For 10 crystals of space group Cmm2, I calculated density, effective hole mass and minimum direct gap with r2SCAN in VASP 6.6.1, and the table collects them.

```
crystal       density (g/cm³)  hole mass (mₑ)  minimum direct gap (eV)
Nb2MoO8                 4.418           2.255                      2.0
Mg2TaSb3O12             6.437           1.594                      2.6
VCu3Se2S2               4.679           0.632                      1.4
Sc3Al3Ga2As8            3.974           1.181                      1.0
NbCu3Se2S2              4.850           0.682                      2.1
SiGeSn2O8               6.285           1.515                      2.3
Sr2Ca2As2O              3.966           0.410                      1.7
Si2GeSnO8               5.647           1.400                      3.3
Zr2HfTiO8               6.122           2.053                      3.1
Mg3Zn3Cd2Te8            4.903           0.322                      2.0
```

Mg2TaSb3O12 has the highest density here (6.437 g/cm³), and Sr2Ca2As2O the lowest (3.966 g/cm³). There is a tendency for minimum direct gap and density to rise together: where the minimum direct gap is larger, the density is usually higher too. Not every crystal follows the trend. For Si2GeSnO8 the minimum direct gap is 3.3 eV, larger than the 2.6 eV of Mg2TaSb3O12, and still its density (5.647 g/cm³) is lower than that of Mg2TaSb3O12 (6.437 g/cm³). The 6 crystals that contain oxygen have a mean density of 5.479 g/cm³, the others one of 4.601 g/cm³.